Computed elastic constant C33 and Debye temperature across crystals that contain aluminium

The calculations used PBE in CP2K 2026.2 and cover 10 crystals that contain aluminium. For each, the table gives the elastic constant C33 and Debye temperature.

| crystal | C33 (GPa) | elastic Debye temperature (K) |
|---|---|---|
| Li2AlPb (P4/mmm) | 57.16 | 220.58 |
| Al2SbAs (P-4m2) | 88.57 | 329.35 |
| AlGa2Sb3 (P3m1) | 91.57 | 257.59 |
| AlInSbP (R3m) | 105.44 | 281.89 |
| TiAl (P4/mmm) | 166.20 | 550.49 |
| Al2CoCu (P4/mmm) | 203.79 | 473.14 |
| Al2GaP2N (P3m1) | 223.30 | 512.15 |
| AlInO3 (R3m) | 297.60 | 578.97 |
| Al2O3 (R-3) | 329.55 | 926.90 |
| AlB2N3 (I-4m2) | 585.37 | 1367.97 |

The highest Debye temperature in the table belongs to AlB2N3, at 1367.97 K, and the lowest Debye temperature to Li2AlPb, at 220.58 K. Crystals with a higher Debye temperature tend to have a higher elastic constant C33 as well. The tendency does not hold for Al2SbAs and AlGa2Sb3. Although Al2SbAs has a higher Debye temperature, 329.35 K compared with 257.59 K, its elastic constant C33 of 88.57 GPa is lower than the 91.57 GPa of AlGa2Sb3.